# Comparison of crystals of three elements by band gap, mean nearest-neighbour distance and density

The band gap, mean nearest-neighbour distance and density of 11 crystals of three elements follow, all computed in GPAW 26.7.0 with SCAN.

| crystal | structure | band gap (eV) | mean nearest-neighbour distance (Å) | density (g/cm³) |
|---|---|---|---|---|
| InAlSb2 | P3m1 | 0.54 | 2.70 | 5.1 |
| TiCoP | half-Heusler | 1.70 | 2.34 | 5.8 |
| Al2CoRu | I4/mmm | 0.00 | 2.51 | 7.3 |
| GaTlTe2 | R-3m | 0.00 | 2.97 | 7.6 |
| SiSn3O8 | R-3 | 2.14 | 1.90 | 7.1 |
| YAl2Si2 | P-3m1 | 0.00 | 2.59 | 3.3 |
| TiCoSb | half-Heusler | 1.23 | 2.52 | 7.7 |
| GaAlAs2 | P2/m | 0.29 | 2.46 | 4.4 |
| CdZnS2 | P3m1 | 1.82 | 2.38 | 4.5 |
| TiSiO4 | F-43m | 4.64 | 1.65 | 1.9 |
| MgCuSb | half-Heusler | 0.00 | 2.66 | 6.0 |

Crystals with a larger band gap tend to have a smaller mean nearest-neighbour distance. Not every pair follows the rule. The band gap of InAlSb2 is larger than that of Al2CoRu, 0.54 eV against 0.00 eV, yet its mean nearest-neighbour distance, 2.70 Å, is larger than that of Al2CoRu, 2.51 Å. The 3 crystals that contain titanium have a mean band gap of 2.52 eV, the rest 0.60 eV.